# Crystals of space group Imma: mean nearest-neighbour distance, net spin moment per atom and formation energy

The table below lists 17 crystals of space group Imma with their mean nearest-neighbour distance, net spin moment per atom and formation energy. All values were calculated with PBEsol in the unnamed plane-wave code.

```
crystal	mean nearest-neighbour distance (Å)	net moment per atom (μB)	formation energy (eV/atom)
NiCuO4	1.8566	0.109	-0.4345
LiMn2O4	1.8764	0.963	-1.7219
BaHfV2O7	1.9710	0.181	-2.7213
CaRuO3	2.0319	0.278	-1.8790
SrRuO3	2.0716	0.352	-1.8776
NbCrN2	2.0891	0.556	-0.8250
RuPbO3	2.0898	0.192	-1.0108
FeCo	2.4135	2.165	-0.0077
SrRuS3	2.4597	0.318	-0.8444
HfMnCo	2.5049	0.389	-0.3428
CoIrMo	2.5136	0.358	0.0175
CoIrW	2.5152	0.333	0.0391
TiAlCu	2.5884	0.293	-0.3277
NiPd	2.5895	0.552	0.0645
LuCoRh	2.6222	0.199	-0.5220
YMnCo	2.6326	0.817	-0.0628
TbAl4	2.7575	1.156	-0.3642
```

Among these crystals, NiPd has the highest formation energy (0.0645 eV/atom) and BaHfV2O7 the lowest (-2.7213 eV/atom). If you compare pairs of crystals, the one with the higher formation energy mostly also has the larger mean nearest-neighbour distance. Compare FeCo with LuCoRh: FeCo has a higher formation energy (-0.0077 eV/atom versus -0.5220 eV/atom), and still its mean nearest-neighbour distance of 2.4135 Å is smaller than the 2.6222 Å of LuCoRh. A further counterexample: CoIrMo has a higher formation energy than TbAl4 (0.0175 eV/atom and -0.3642 eV/atom), yet the mean nearest-neighbour distance of CoIrMo is smaller, at 2.5136 Å against 2.7575 Å for TbAl4. The mean formation energy is -1.6075 eV/atom for the 6 crystals that contain oxygen and -0.2887 eV/atom for all others.